This table gives the density and volume per atom of 10 crystals that contain vanadium as calculated with PBEsol in VASP.

| crystal | density (g/cm³) | volume per atom (Å³) |
|---|---|---|
| NbVSe5 (P2/m) | 5.08 | 25.17 |
| Cs3VO4 (I-42m) | 4.27 | 24.98 |
| VCr2AlSe6 (R3) | 5.59 | 19.46 |
| TaVS4 (Cmmm) | 5.44 | 18.31 |
| ZrTi2VSi4 (Cmmm) | 4.94 | 14.72 |
| V2Ni (antifluorite) | 6.37 | 13.96 |
| Mg2VBiN4 (I-4m2) | 6.82 | 11.09 |
| Sr2VFeO6 (P4/mmm) | 5.70 | 11.02 |
| TiVWC2 (R3m) | 9.33 | 10.91 |
| V3MoO6 (R3) | 5.92 | 9.67 |

The highest density in this set belongs to TiVWC2 (9.33 g/cm³) and the lowest to Cs3VO4 (4.27 g/cm³). In most pairs of crystals, the one with the larger volume per atom has the lower density. The tendency does not hold for VCr2AlSe6 compared with ZrTi2VSi4. With 19.46 Å³ its volume per atom is larger than the 14.72 Å³ of ZrTi2VSi4, while its density of 5.59 g/cm³ is higher than 4.94 g/cm³. The atoms of VCr2AlSe6 take up more room than those of ZrTi2VSi4, yet VCr2AlSe6 is denser. The reason is the mean atomic mass, which is 65.6 u for VCr2AlSe6 and 43.8 u for ZrTi2VSi4. Although Mg2VBiN4 (11.09 Å³) and TiVWC2 (10.91 Å³) hardly differ in volume per atom, the density is 6.82 g/cm³ for the first and 9.33 g/cm³ for the second.